**Computed minimum direct gaps for a set of crystals of space group I4/mmm that contain carbon**

This table contains 6 crystals of space group I4/mmm that contain carbon. Their minimum direct gaps were not taken from experiment but calculated with HSE06@PBE in GPAW. The crystal structures used here had been relaxed beforehand with r2SCAN. Unlike the other columns, the mean atomic mass is determined by the composition alone and does not come from the calculations.

| crystal | mean atomic mass (u) | minimum direct gap (eV) |
|---|---|---|
| CaC2 | 21.37 | 3.77 |
| SrC2 | 37.21 | 3.76 |
| BaC2 | 53.78 | 3.39 |
| Cd4CF4 | 59.74 | 2.79 |
| Cd4CCl4 | 67.05 | 1.82 |
| Mg4CBr4 | 47.65 | 1.78 |

A tendency is seen for the mean atomic mass to be lower where the minimum direct gap is larger. One deviation is found for Cd4CF4 and Mg4CBr4. The minimum direct gap is 2.79 eV for Cd4CF4 and 1.78 eV for Mg4CBr4, while the mean atomic mass is 59.74 u and 47.65 u, so the mean atomic mass of Cd4CF4 is higher despite its larger minimum direct gap. A steady fall of the minimum direct gap is found along the series CaC2 3.77 eV, SrC2 3.76 eV, BaC2 3.39 eV, in which a single element is replaced by the next one down its group. Among the listed crystals, the minimum direct gap of CaC2 is largest and that of Mg4CBr4 is smallest, with 3.77 eV and 1.78 eV respectively.